The table below lists the density of states near the Fermi level and work function of 8 films with (001) faces, calculated with BLYP in SIESTA. All structures were first relaxed with PBE, and the properties were then calculated on those geometries.

| crystal | crystal structure | film | DOS within 0.2 eV of the Fermi level (states/eV per atom) | work function (eV) |
|---|---|---|---|---|
| FeCo2Ni2Pd(001) | – | 12 Å, Pd at the surface | 1.046 | 4.7 |
| FeCoNi(001) | – | 12 Å, Fe at the surface | 0.913 | 4.4 |
| FeCo2Ni2Mo(001) | – | 12 Å, Mo at the surface | 1.191 | 4.3 |
| FeB(001) | Pnma | 4.0 Å | 0.380 | 4.2 |
| HfNbO4(001) | P2_1/c | 5.3 Å | 0.432 | 4.1 |
| Co3Ir2(001) | Immm | 12.9 Å | 1.479 | 4.0 |
| TiSi2(001) | Cmcm | 7.2 Å | 0.461 | 3.9 |
| LaSe(001) | rock salt | 12.2 Å | 0.695 | 2.0 |

Plotted against each other, the density of states near the Fermi level and the work function of these crystals scatter without a clear trend. The largest work function in the set belongs to FeCo2Ni2Pd(001) (4.7 eV), and the smallest belongs to LaSe(001) (2.0 eV).